Listed below are 19 crystals that contain gallium together with their minimum direct gaps, as obtained from calculations with revPBE+D3(BJ) in GPAW. The crystal structures had been relaxed with PBE beforehand. The column for mean atomic mass requires no calculation, since it is determined by the chemical formula.

```
crystal            minimum direct gap (eV)  mean atomic mass (u)
LuAlGa2Se6 (R3)                        0.3                  81.5
GaInAsP (R3m)                          0.3                  72.6
Ga5SbP4 (Imm2)                         0.6                  59.4
LuAlGa2S6 (R3)                         1.3                  53.4
GaInN2 (P3m1)                          0.3                  53.1
Al2GaAs2P (P3m1)                       1.2                  50.8
AlGa5P6 (Cm)                           1.8                  46.8
AlGa4P5 (Imm2)                         1.9                  46.1
Al2Ga2AsP3 (Amm2)                      1.5                  45.2
LuAlGa2O6 (R3)                         3.4                  43.7
AlGa2P3 (C222)                         1.8                  43.2
Al2GaInS6 (R3)                         1.5                  43.1
GaN (wurtzite)                         1.8                  41.9
GaAlP2 (P3m1)                          1.6                  39.7
Al2GaInN4 (P-42m)                      1.8                  36.8
Ga3AlN4 (Cm)                           2.1                  36.5
Ga3AlN4 (P3m1)                         2.3                  36.5
Al2GaInO6 (R3)                         3.2                  33.5
Al4GaBN6 (Cm)                          3.5                  22.7
```

- In general, the mean atomic mass is lower where the minimum direct gap is larger.
- The trend does not hold for all pairs. The minimum direct gap of AlGa4P5 is larger than that of GaAlP2 (1.9 eV against 1.6 eV), but its mean atomic mass is higher (46.1 u against 39.7 u).
- Taken as a group, the 15 crystals that contain aluminium have a mean minimum direct gap of 1.9 eV, against 0.8 eV for the rest of the table.
- The sequence LuAlGa2O6 3.4 eV, LuAlGa2S6 1.3 eV, LuAlGa2Se6 0.3 eV follows one element down its group while the other elements stay the same. Over this sequence the minimum direct gap goes down at each step.